Minimum direct gap, electron affinity, surface energy and ionisation energy for a set of films with (110) faces

Below are 9 films with (110) faces with their minimum direct gap, electron affinity, surface energy and ionisation energy, all computed with r2SCAN using the unnamed code.

| crystal | crystal structure | film | minimum direct gap (eV) | electron affinity (eV) | surface energy (J/m²) | ionisation energy (eV) |
|---|---|---|---|---|---|---|
| MgO(110) | rock salt | 4.5 Å | 1.9 | 2.71 | 2.6 | 4.600 |
| HfNiGe(110) | half-Heusler | 12.3 Å | 0.4 | 4.00 | 2.4 | 4.159 |
| GaN(110) | zinc blende | 11.3 Å | 2.0 | 3.99 | 2.0 | 5.918 |
| HfSiO4(110) | I4_1/amd | 7.0 Å | 4.9 | 3.31 | 1.5 | 8.178 |
| LiF(110) | rock salt | 4.3 Å | 6.5 | 0.71 | 1.0 | 7.240 |
| CdSiP2(110) | I-42d | 10.0 Å | 1.3 | 4.39 | 0.8 | 5.636 |
| LaH3(110) | Fm-3m | 11.7 Å | 1.2 | 1.64 | 0.8 | 2.865 |
| HC2N3(110) | Cmc2_1 | 11.6 Å | 3.7 | 3.45 | 0.3 | 6.819 |
| MgHgTe2(110) | I-42d | 9.1 Å | 1.8 | 3.80 | 0.3 | 5.636 |

The table shows no clear relation between ionisation energy and surface energy.